# Point defects in crystals that contain germanium: distance to the site's neighbours and change in volume per atom

Below are distance to the site's neighbours and change in volume per atom for 10 point defects in crystals that contain germanium. Every value comes from r2SCAN calculations done in the unnamed plane-wave code.

| crystal | crystal structure | defect | mean distance to neighbours (Å) | change in volume (%) |
|---|---|---|---|---|
| Fe2CoGe | F-43m | Ru-doped, cell of 32 atoms | 2.5096 | 1.3 |
| Ta2NbGe6 | C222 | W-doped, cell of 36 atoms | 2.7733 | -0.5 |
| HgGeSb2 | R3m | Sn-doped, cell of 28 atoms | 2.7684 | -0.5 |
| Nb5Ge3B | P6_3/mcm | 8.33% Sb | 2.9624 | 1.2 |
| Si5Ge5SnC | Pm | Sb-doped, cell of 24 atoms | 2.6314 | 3.3 |
| Pt2SiGe | Pm | In-doped, cell of 32 atoms | 2.7740 | 1.1 |
| W3Si5Ge | Fmm2 | 6.67% In | 2.7178 | 2.5 |
| ZnGeO3 | R3c | P-doped, cell of 40 atoms | 2.1939 | 4.5 |
| Si2Ge3Sn | Cm | 16.7% P | 2.4212 | -1.2 |
| SiGe | P2_1 | Ga-doped, cell of 32 atoms | 2.4161 | 0.4 |

The largest distance to the site's neighbours in the table belongs to Nb5Ge3B with 8.33% Sb (2.9624 Å), the smallest distance to the site's neighbours to P-doped ZnGeO3 (2.1939 Å). No clear relation between distance to the site's neighbours and change in volume per atom shows up in this table.